The following values of work function, surface energy, mean nearest-neighbour distance and density of states near the Fermi level were calculated for 9 films with (001) faces with PBEsol, using VASP 6.6.1.

```
crystal	crystal structure	film	work function (eV)	surface energy (J/m²)	mean nearest-neighbour distance (Å)	DOS within 0.2 eV of the Fermi level (states/eV per atom)
CoP(001)	Pnma	5.5 Å	5.252	1.919	2.18	0.681
CoNi4(001)	C2/m	15.7 Å	4.705	2.736	2.41	1.444
Cu2AuSn(001)	Cmcm	6.6 Å	4.647	0.988	2.68	0.384
Al9Rh2(001)	P2_1/c	13.0 Å	4.428	1.759	2.49	0.355
Ti2Zn(001)	I4/mmm	5.4 Å	4.105	2.674	2.69	2.581
Mg4Ni3(001)	C2/m	16.0 Å	3.905	1.231	2.46	0.620
Ta(001)	bcc	5.0 Å	3.818	2.731	2.72	0.773
YbSi(001)	Cmcm	7.7 Å	3.571	1.072	2.71	0.546
Y(001)	fcc	5.0 Å	2.831	1.026	3.36	2.793
```

Y(001) shows the largest mean nearest-neighbour distance, 3.36 Å, while CoP(001) shows the smallest mean nearest-neighbour distance, 2.18 Å. Where the mean nearest-neighbour distance is larger, the work function is usually smaller. Cu2AuSn(001) and Mg4Ni3(001) run against this tendency: Cu2AuSn(001) has the larger mean nearest-neighbour distance (2.68 Å against 2.46 Å), yet its work function is larger (4.647 eV against 3.905 eV). Cu2AuSn(001) and YbSi(001) have nearly the same mean nearest-neighbour distance (2.68 Å and 2.71 Å), but their work function differs clearly: 4.647 eV against 3.571 eV.